**Calculated volume per atom and maximum zone-centre phonon frequency without LO shift of crystals that contain lithium**

The table below lists the volume per atom and maximum zone-centre phonon frequency without LO shift of 11 crystals that contain lithium. All values were calculated with PBE in Quantum ESPRESSO.

```
crystal     structure  volume per atom (Å³)  max. phonon at Γ, no LO shift (cm⁻¹)
LiGaO2         P4/mmm                 8.654                                651.93
Li7AgO4         P-43m                 9.582                                607.42
LiAgO          P4/mmm                12.364                                537.22
Li3P           P6/mmm                19.707                                535.64
Li2F        CdI2 type                12.250                                513.70
LiBeBi       P6_3/mmc                21.116                                497.98
LiBr         wurtzite                25.656                                323.63
Li2La          P6/mmm                26.747                                275.93
Cs2LiLuCl6      Fm-3m                29.146                                268.98
Cs2LiInCl6      Fm-3m                28.864                                259.71
LiCuCl2        P4/mmm                16.948                                208.17
```

The volume per atom ranges from 8.654 Å³ for LiGaO2 to 29.146 Å³ for Cs2LiLuCl6. Crystals with a higher maximum zone-centre phonon frequency without LO shift mostly have a smaller volume per atom, though this is a tendency and not a strict rule. LiBr and LiCuCl2 go against this trend. LiBr has the higher maximum zone-centre phonon frequency without LO shift of the two (323.63 cm⁻¹ against 208.17 cm⁻¹), yet its volume per atom (25.656 Å³) is larger than that of LiCuCl2 (16.948 Å³).

Keep in mind that volumes from PBE tend to be slightly larger than measured ones, which makes the densities slightly too low.